Lattice parameter c, volume per atom and density of states near the Fermi level for a set of crystals of space group Pmmm that contain boron

Listed are 11 crystals of space group Pmmm that contain boron together with their lattice parameter c, volume per atom and density of states near the Fermi level. The numbers come from calculations with PBEsol, run in GPAW.

| crystal | c (Å) | volume per atom (Å³) | DOS within 0.2 eV of the Fermi level (states/eV per atom) |
|---|---|---|---|
| VMoB4 | 5.2455 | 8.20 | 0.43 |
| TiMoB4 | 5.2550 | 8.47 | 0.34 |
| Cr3GaB4 | 8.0558 | 8.59 | 0.56 |
| NbMoB4 | 5.2918 | 8.85 | 0.41 |
| TaMoB4 | 5.2738 | 8.85 | 0.39 |
| HfMoB4 | 5.2988 | 9.18 | 0.36 |
| ZrAlB4 | 5.3007 | 9.27 | 0.16 |
| ZnGeB4 | 5.2730 | 9.46 | 0.22 |
| ZnInB4 | 5.3952 | 9.98 | 0.15 |
| ZnSnB4 | 5.3645 | 10.42 | 0.22 |
| ZnPbB4 | 5.3946 | 11.30 | 0.25 |

The largest volume per atom in the table belongs to ZnPbB4, at 11.30 Å³. At the other end, VMoB4 has the smallest volume per atom, at 8.20 Å³. Crystals with a higher density of states near the Fermi level tend to have a smaller volume per atom, though the trend has exceptions.

ZnPbB4 runs against this trend. Its density of states near the Fermi level is higher than that of ZrAlB4 (0.25 states/eV per atom against 0.16 states/eV per atom), yet its volume per atom is larger (11.30 Å³ against 9.27 Å³). The same kind of exception appears for NbMoB4 and TiMoB4. The density of states near the Fermi level of NbMoB4 is higher (0.41 states/eV per atom against 0.34 states/eV per atom for TiMoB4), and still its volume per atom is larger, with 8.85 Å³ compared with 8.47 Å³. Averaged over the 4 crystals that contain zinc, the volume per atom is 10.29 Å³, compared with 8.77 Å³ for the rest. In ZnGeB4 9.46 Å³, ZnSnB4 10.42 Å³, ZnPbB4 11.30 Å³, a single element moves down its group from one entry to the next, and each step brings a rise in the volume per atom.